# Computed effective electron mass and mean nearest-neighbour distance for a set of crystals of four elements

We calculate the effective electron mass and mean nearest-neighbour distance of 10 crystals of four elements with r2SCAN, using the unnamed plane-wave code, and collect the results in the table below.

```
crystal      structure  electron mass (mₑ)  mean nearest-neighbour distance (Å)
MgSnB2O6           R-3                0.68                                 1.52
Al2InCu3O6        C2/m                0.61                                 1.89
Ta3NbGa4O16      I-42m                0.60                                 1.97
SrAl2SnO6        I-42m                0.37                                 1.98
SrCaGe2O6         Pmma                0.21                                 2.03
BaNbSbO6          P312                0.72                                 2.07
Sr2HfPbO6         I4/m                0.41                                 2.18
LiInCo4Se8       F-43m                0.33                                 2.42
Mg4Cu4AsP3       P-43m                0.37                                 2.52
Lu3YNi4Sb4       P-43m                0.71                                 2.70
```

The mean nearest-neighbour distance goes up and down with no clear dependence on the effective electron mass. A similar effective electron mass does not guarantee a similar mean nearest-neighbour distance: BaNbSbO6 and Lu3YNi4Sb4 have 0.72 mₑ and 0.71 mₑ, but 2.07 Å and 2.70 Å. The mean nearest-neighbour distance is largest for Lu3YNi4Sb4, at 2.70 Å, and smallest for MgSnB2O6, at 1.52 Å.